Calculated ionisation energy, electron affinity and minimum direct gap are tabulated for 11 films with (010) faces. Calculations were done with RPBE in GPAW. Relaxation of the structures was done earlier, with PBEsol, a different method.

```
crystal         crystal structure              film  ionisation energy (eV)  electron affinity (eV)  minimum direct gap (eV)
AlInCu2O4(010)               C2/m             6.1 Å                     4.4                    3.96                      0.5
Si3Sn(010)                   Fmm2  19.2 Å, H-capped                     4.2                    3.63                      0.6
GaInN2(010)                    Cm             8.4 Å                     5.3                    4.46                      0.9
Ga4Sb2AsP(010)                 Cm            10.3 Å                     4.6                    3.82                      0.9
AlIn2P3(010)                 Imm2             6.1 Å                     5.2                    4.46                      1.0
GeSnO4(010)                  Cmmm             9.8 Å                     7.0                    5.97                      1.1
Al5As2P3(010)                Imm2             9.8 Å                     5.5                    4.55                      1.3
TiGeO4(010)                  Cmmm            12.9 Å                     7.6                    6.17                      1.4
AlInAsP(010)                   Cc            12.2 Å                     5.1                    3.83                      1.7
Ta2O5(010)                   Pmmn            19.5 Å                     5.5                    4.68                      1.7
HfTiO4(010)              P2_12_12            10.1 Å                     6.6                    3.80                      2.8
```

TiGeO4(010) has the largest electron affinity in the table, at 6.17 eV. Si3Sn(010) has the smallest, at 3.63 eV. A larger electron affinity mostly goes with a higher ionisation energy here. Compare AlIn2P3(010) (electron affinity 4.46 eV, ionisation energy 5.2 eV) with HfTiO4(010) (electron affinity 3.80 eV, ionisation energy 6.6 eV). AlIn2P3(010) has the larger electron affinity, yet the lower ionisation energy. The 5 crystals that contain oxygen have a mean electron affinity of 4.92 eV, the others a mean of 4.12 eV. A close match in electron affinity is found for AlInAsP(010) and HfTiO4(010), at 3.83 eV and 3.80 eV. In ionisation energy they are clearly apart, at 5.1 eV and 6.6 eV.